### Calculated density of states near the Fermi level and defect formation energy across point defects in crystals that contain carbon

Using PBEsol in VASP, we calculated the density of states near the Fermi level and defect formation energy of 13 point defects in crystals that contain carbon, and the results are listed below.

```
crystal    crystal structure                                             defect  DOS within 0.4 eV of the Fermi level (states/eV per atom)  defect formation energy (eV)
Hf2CN                   R-3m                  N-on-C antisite, cell of 52 atoms                                                      0.220                        -1.812
CrCS                  Pmn2_1                        C vacancy, cell of 23 atoms                                                      0.660                        -1.085
Zr3HfC3N                 R3m  Hf-on-Zr antisite (site 1 of 3), cell of 32 atoms                                                      0.182                        -0.188
HfTiCO                   R3m                Ti-on-Hf antisite, cell of 28 atoms                                                      0.369                         0.009
Si2GeC                  P3m1          C vacancy (site 1 of 3), cell of 35 atoms                                                      0.234                         0.755
TaWC                    P3m1                 W-on-Ta antisite, cell of 27 atoms                                                      0.365                         1.030
V5Ga2C3                 R-3m                 V-on-Ga antisite, cell of 40 atoms                                                      0.577                         1.282
SnGeSiC               P6_3mc                Sn-on-Si antisite, cell of 32 atoms                                                      0.115                         1.378
Hf2Mo2C3                 R3m          C vacancy (site 1 of 3), cell of 27 atoms                                                      0.457                         2.010
ZrTaC2                  C2/m                   C interstitial, cell of 33 atoms                                                      0.254                         4.027
TaNbC2                 P-6m2                       Nb vacancy, cell of 31 atoms                                                      0.345                         4.943
Zr2Hf2C3N               R-3m                       Hf vacancy, cell of 31 atoms                                                      0.209                         7.264
Hf2Ta3C5                R-3m         Ta vacancy (site 1 of 2), cell of 29 atoms                                                      0.274                         7.353
```

There is no obvious link between defect formation energy and density of states near the Fermi level among these crystals. Of all entries, the C vacancy in CrCS has the highest density of states near the Fermi level at 0.660 states/eV per atom, and the Sn-on-Si antisite in SnGeSiC has the lowest density of states near the Fermi level at 0.115 states/eV per atom. These are neutral defects, and each energy assumes atoms are exchanged with the pure elements.